For 7 crystals of space group R-3m that contain arsenic, the minimum direct gap, mean nearest-neighbour distance and minimum optical phonon frequency were calculated with r2SCAN using VASP, and the results are gathered in the following table. It should be kept in mind that the mean atomic mass is determined by the formula and is not an outcome of the calculations.

| crystal | mean atomic mass (u) | minimum direct gap (eV) | mean nearest-neighbour distance (Å) | min. optical phonon at Γ (cm⁻¹) |
|---|---|---|---|---|
| K4HgAs2 | 72.40 | 1.14 | 2.998 | 36.4 |
| K4CdAs2 | 59.81 | 1.06 | 2.995 | 36.5 |
| TlAsS2 | 85.86 | 0.68 | 2.739 | -93.4 |
| GaAs | 72.32 | 0.85 | 2.455 | 52.3 |
| SrAs2C | 62.37 | 1.02 | 2.118 | 78.0 |
| CsAsF6 | 40.23 | 6.59 | 1.930 | 46.0 |
| BAs | 42.87 | 2.34 | 1.913 | 130.1 |

As a rough tendency, rather than a strict rule, the minimum optical phonon frequency is lower for those crystals whose mean nearest-neighbour distance is larger. An exception can be seen in K4HgAs2 compared with TlAsS2, since K4HgAs2 has a larger mean nearest-neighbour distance (2.998 Å as opposed to 2.739 Å) but a higher minimum optical phonon frequency (36.4 cm⁻¹ as opposed to -93.4 cm⁻¹). Negative values in the phonon table should be read as imaginary frequencies. Wherever they occur, the structure cannot be regarded as stable in this form.